### Bismuth-doped crystals: change in volume per atom and distance to the site's neighbours

Calculations with HSE12 in the unnamed plane-wave code gave the change in volume per atom and distance to the site's neighbours shown here for 6 bismuth-doped crystals.

| crystal | crystal structure | defect | change in volume (%) | mean distance to neighbours (Å) |
|---|---|---|---|---|
| LaNiAuSn2 | Cmme | Bi-doped, cell of 30 atoms | 0.76 | 2.8387 |
| NiSi | P2_13 | Bi-doped, cell of 32 atoms | 7.32 | 2.8104 |
| AlAgTe2 | I-42d | Bi-doped, cell of 32 atoms | 0.62 | 2.8097 |
| Ir5Sn7 | I4mm | Bi-doped, cell of 36 atoms | 0.57 | 2.7392 |
| Si2Ge9C | P3m1 | Bi-doped, cell of 36 atoms | 2.62 | 2.6770 |
| Zr3TiO8 | P-43m | Bi-doped, cell of 48 atoms | 1.89 | 2.0792 |

Across the table, the distance to the site's neighbours ranges from 2.0792 Å for Bi-doped Zr3TiO8 to 2.8387 Å for Bi-doped LaNiAuSn2. The data give no consistent trend of distance to the site's neighbours with change in volume per atom.